# Debye temperature, minimum optical phonon frequency and density of crystals of space group Pmn2_1

For 16 crystals of space group Pmn2_1, the Debye temperature, minimum optical phonon frequency and density given below were calculated with SevenNet-l3i5, using SevenNet 0.13.0. Unlike the other columns, the mean atomic mass is obtained directly from the formula and not from the calculations.

```
crystal     mean atomic mass (u)  elastic Debye temperature (K)  min. optical phonon at Γ (cm⁻¹)  density (g/cm³)
Li2ZnSiS4                     29                         337.54                               71            2.471
ZrGeO4                        38                         607.52                              101            5.473
Mg2GaAgS4                     44                         283.87                               40            3.251
TiMoSi2                       50                         454.42                              103            5.702
PbSO4                         51                         234.43                               34            5.312
Ni2SiGe                       55                         365.00                              116            7.038
Zn2GaAgS4                     55                         279.54                               44            4.277
ZnAg2SiS4                     55                         244.57                               32            4.243
YTaO4                         56                         253.16                               22            4.121
NiRuSiGe                      65                         388.04                              110            7.864
Si2Ge3Sn                      65                         291.97                               55            4.490
LuTaO4                        70                         243.69                               20            5.452
GaAgHg2S4                     88                         188.44                               24            5.957
InCuAgSn                     101                         109.84                               43            7.999
Cu2HgSiTe4                   108                         179.55                               27            6.237
InNi2Bi                      110                         199.09                               67           10.327
```

The Debye temperature is highest for ZrGeO4, at 607.52 K, and lowest for InCuAgSn, at 109.84 K. The mean atomic mass tends to fall as the Debye temperature rises across the table. Although NiRuSiGe has a higher Debye temperature than PbSO4 (388.04 K and 234.43 K), its mean atomic mass of 65 u is higher than the 51 u of PbSO4. For the 4 crystals that contain germanium, the Debye temperature averages 413.13 K. The remaining crystals average 250.68 K.

Whether each of these crystals can be prepared is not determined by such calculations. Some are known only as theoretical structures.